For 8 crystals of space group P3m1, the formation energy, mean nearest-neighbour distance and maximum zone-centre phonon frequency without LO shift were computed with MACE using MACE-MPA-0. The values are collected in the table below.

| crystal | formation energy (eV/atom) | mean nearest-neighbour distance (Å) | max. phonon at Γ, no LO shift (cm⁻¹) |
|---|---|---|---|
| KErZnH6 | -0.20 | 1.93 | 1438.6 |
| YIn4B3N8 | 0.11 | 1.85 | 1075.7 |
| ZrRuMo4N6 | -0.35 | 2.18 | 587.4 |
| La2Lu2Y2O9 | -3.62 | 2.30 | 541.9 |
| MgZnCuO3 | -1.60 | 1.98 | 509.8 |
| CoNi2Pd3Si3 | -0.27 | 2.33 | 390.8 |
| CoNi3PtGe | -0.09 | 2.40 | 265.5 |
| Hg4SeS3 | -0.15 | 2.61 | 257.8 |

Broadly speaking, maximum zone-centre phonon frequency without LO shift and mean nearest-neighbour distance move in opposite directions: the crystals whose maximum zone-centre phonon frequency without LO shift is higher mostly show a smaller mean nearest-neighbour distance. A comparison of KErZnH6 with YIn4B3N8 runs the other way. With 1438.6 cm⁻¹ against 1075.7 cm⁻¹, the maximum zone-centre phonon frequency without LO shift of KErZnH6 is higher, while its mean nearest-neighbour distance, 1.93 Å against 1.85 Å, is larger. At the upper end of the mean nearest-neighbour distance values stands Hg4SeS3 with 2.61 Å. The lower end is held by YIn4B3N8, with 1.85 Å.